### Point defects in crystals that contain tellurium compared by density of states near the Fermi level and maximum atomic spin moment

We calculate the density of states near the Fermi level and maximum atomic spin moment of 6 point defects in crystals that contain tellurium. We use r2SCAN+rVV10 and run the calculations in the unnamed plane-wave code. The table below shows the results.

```
crystal,crystal structure,defect,DOS within 0.4 eV of the Fermi level (states/eV per atom),max. spin moment of an atom (μB)
MnGe2Te4,R-3m,"Fe-doped, cell of 28 atoms",0.396,4.0
FeTe,P4/nmm,"Fe-on-Te antisite, cell of 32 atoms",0.675,3.2
V2Mo2Te7Se,P3m1,16.7% Fe,0.315,2.3
Ge2Sb2Te5,P-3m1,"Ti-doped, cell of 36 atoms",0.322,1.4
VReMo2Te8,Pmm2,12.5% Br,0.344,1.2
VWTe2Se2,P-6m2,"Sb-doped, cell of 24 atoms",0.275,1.1
```

As a rule, a larger maximum atomic spin moment comes with a higher density of states near the Fermi level. The rule is a tendency, not a law. An exception is V2Mo2Te7Se with 16.7% Fe against VReMo2Te8 with 12.5% Br: V2Mo2Te7Se with 16.7% Fe has the larger maximum atomic spin moment of the two (2.3 μB against 1.2 μB), yet its density of states near the Fermi level of 0.315 states/eV per atom is lower than that of VReMo2Te8 with 12.5% Br (0.344 states/eV per atom). The density of states near the Fermi level ranges from 0.275 states/eV per atom for Sb-doped VWTe2Se2 to 0.675 states/eV per atom for the Fe-on-Te antisite in FeTe. The 3 crystals that contain vanadium have a mean density of states near the Fermi level of 0.311 states/eV per atom. The others have a mean of 0.464 states/eV per atom.